Shown below are 16 films with (11-20) faces that contain nitrogen with their surface energy and mean nearest-neighbour distance. All values were calculated with PBE using Quantum ESPRESSO 7.5.

```
crystal,crystal structure,film,surface energy (J/m²),mean nearest-neighbour distance (Å)
TiNbCN(11-20),R3m,9.3 Å,2.7,2.088
Nb3VN4(11-20),P-6m2,5.8 Å,2.7,2.056
TaNbCN(11-20),P3m1,7.5 Å,2.7,2.138
TaMoCN(11-20),P3m1,7.3 Å,2.6,2.092
NbVCN(11-20),P3m1,4.4 Å,2.6,1.997
ZrHfN2(11-20),P-6m2,9.5 Å,2.4,2.186
ScAlGaN3(11-20),P3m1,9.2 Å,2.0,1.932
Nb3VC2N2(11-20),P-6m2,7.3 Å,1.6,2.038
Al2InN3(11-20),P3m1,6.5 Å,1.5,1.884
ScAlN2(11-20),P3m1,8.4 Å,1.4,1.911
TiNbN2(11-20),P3m1,8.0 Å,1.3,1.955
Sr2NF(11-20),R-3m,5.7 Å,1.0,2.470
B2PN(11-20),R3m,4.4 Å,0.9,1.616
HfWN2(11-20),P-6m2,7.3 Å,0.9,2.085
Al2PN(11-20),R3m,3.4 Å,0.4,1.935
Ga3AsPN(11-20),P3m1,3.7 Å,0.2,2.122
```

The surface energy does not follow the mean nearest-neighbour distance in any clear way for these crystals. Of the crystals in the table, Sr2NF(11-20) has the largest mean nearest-neighbour distance at 2.470 Å, and B2PN(11-20) has the smallest, at 1.616 Å. The mean nearest-neighbour distance does not settle the surface energy, as ScAlGaN3(11-20) and Al2PN(11-20) show. Their mean nearest-neighbour distance is close (1.932 Å against 1.935 Å), while their surface energy is 2.0 J/m² against 0.4 J/m².